### Maximum shift of a host atom and gap between filled and empty levels for a set of cadmium interstitials

For 11 cadmium interstitials, the maximum shift of a host atom and gap between filled and empty levels were calculated with PBEsol using Quantum ESPRESSO 7.5. The results are collected in the following table.

| crystal | crystal structure | defect | max. shift of a host atom (Å) | gap between filled and empty levels (eV) |
|---|---|---|---|---|
| CdHg3Se4 | P-42m | Cd interstitial, −0.5% biaxial strain in the (001) plane, cell of 33 atoms | 3.027 | 0.31 |
| CdZnS2 | R3m | Cd interstitial, cell of 29 atoms | 2.841 | 0.70 |
| Cd2HgTe3 | I-4m2 | Cd interstitial, cell of 31 atoms | 2.735 | 0.47 |
| CaCdF4 | R-3m | Cd interstitial, cell of 25 atoms | 2.255 | 2.85 |
| ZnCdO2 | P3m1 | Cd interstitial, cell of 37 atoms | 2.171 | 0.00 |
| MgZn2CdO4 | P3m1 | Cd interstitial, cell of 33 atoms | 1.057 | 0.25 |
| RbCdF3 | cubic perovskite | Cd interstitial, cell of 41 atoms | 0.668 | 1.88 |
| CdO | rock salt | Cd interstitial, cell of 33 atoms | 0.545 | 0.00 |
| MgCd3Se2S2 | Cmm2 | Cd interstitial, cell of 33 atoms | 0.327 | 0.74 |
| Cd3Se2S | I-4m2 | Cd interstitial, cell of 31 atoms | 0.245 | 0.41 |
| Cd4Te2SeS | R3m | Cd interstitial, cell of 33 atoms | 0.211 | 0.00 |

The Cd interstitial in CdHg3Se4 shows the largest maximum shift of a host atom, 3.027 Å, whereas the Cd interstitial in Cd4Te2SeS shows the smallest, 0.211 Å. No clear relation between the gap between filled and empty levels and the maximum shift of a host atom is apparent in this table.